Gap between filled and empty levels and maximum atomic spin moment of point defects in crystals that contain magnesium

Let us work through a set of 9 point defects in crystals that contain magnesium. Their gap between filled and empty levels and maximum atomic spin moment were calculated with the unnamed code at the HSE06 level and are listed below. A relaxation with PBE provided the crystal structures for these calculations.

| crystal | crystal structure | defect | gap between filled and empty levels (eV) | max. spin moment of an atom (μB) |
|---|---|---|---|---|
| Li2MgMn3O8 | R-3m | V-doped, cell of 28 atoms | 2.09 | 2.713 |
| MgHfSi2O7 | C2 | Cu-doped, cell of 44 atoms | 3.86 | 0.794 |
| Mg4CdO5 | I4/m | Cu-doped, cell of 40 atoms | 3.01 | 0.739 |
| Mg2TiGeO6 | R3 | N-doped, cell of 40 atoms | 2.89 | 0.622 |
| MgZnO2 | P-4m2 | Zn vacancy, cell of 31 atoms | 0.00 | 0.379 |
| MgZnW2O8 | P2 | V-doped, cell of 48 atoms | 0.21 | 0.289 |
| Mg2SiO4 | spinel | Mg vacancy, cell of 55 atoms | 0.00 | 0.223 |
| MgZnSi2N4 | P2_1 | Si-on-N antisite (site 2 of 4), cell of 32 atoms | 0.98 | 0.161 |
| MgZn2O3 | P2/m | Zn vacancy (site 3 of 3), cell of 47 atoms | 0.00 | 0.126 |

The mean gap between filled and empty levels is 0.30 eV for the 4 crystals that contain zinc and 2.37 eV for those that do not. There is a clear tendency here: where the gap between filled and empty levels is larger, the maximum atomic spin moment is usually larger too. Compare the Si-on-N antisite in MgZnSi2N4 and the Zn vacancy in MgZnO2. The Si-on-N antisite in MgZnSi2N4 has the larger gap between filled and empty levels, 0.98 eV against 0.00 eV. But its maximum atomic spin moment, 0.161 μB, is smaller than the 0.379 μB of the Zn vacancy in MgZnO2. Cu-doped Mg4CdO5 and V-doped Li2MgMn3O8 also go against the tendency. The gap between filled and empty levels of Cu-doped Mg4CdO5 is larger (3.01 eV versus 2.09 eV), and still the maximum atomic spin moment of Cu-doped Mg4CdO5, at 0.739 μB, is smaller than that of V-doped Li2MgMn3O8, at 2.713 μB.